# Calculated values of surface energy and ionisation energy across films that contain gallium

Using PBEsol as implemented in VASP 6.6.1, we computed the surface energy and ionisation energy of 8 films that contain gallium. The table below summarizes these values.

| crystal | crystal structure | film | surface energy (J/m²) | ionisation energy (eV) |
|---|---|---|---|---|
| GaIn3Te4(100) | I-42m | 12.4 Å | 0.207 | 4.7 |
| GaCuTeS(11-20) | R3m | 7.9 Å | 0.313 | 4.8 |
| AlGaPN(11-20) | R3m | 10.3 Å | 0.358 | 4.5 |
| Ga3SbAs2(11-20) | P3m1 | 6.2 Å | 0.627 | 4.9 |
| GaInS3(010) | Cc | 10.0 Å | 0.631 | 5.6 |
| AlGa2SbAs2(100) | Pmn2_1 | 6.2 Å | 0.696 | 5.0 |
| Ga5AsP4(11-20) | R3m | 5.8 Å | 0.874 | 5.3 |
| GaInO3(11-20) | R3c | 7.9 Å | 1.267 | 6.9 |

- Crystals with a higher surface energy tend to have a higher ionisation energy as well.
- Compare AlGaPN(11-20) with GaIn3Te4(100). The surface energy is higher for AlGaPN(11-20) (0.358 J/m² against 0.207 J/m²), but the ionisation energy of AlGaPN(11-20) is lower (4.5 eV against 4.7 eV).
- Of all the entries, GaInO3(11-20) reaches the highest ionisation energy, 6.9 eV, whereas AlGaPN(11-20) shows the lowest, 4.5 eV.
- The 3 crystals that contain indium have a mean ionisation energy of 5.7 eV, while the others average 4.9 eV.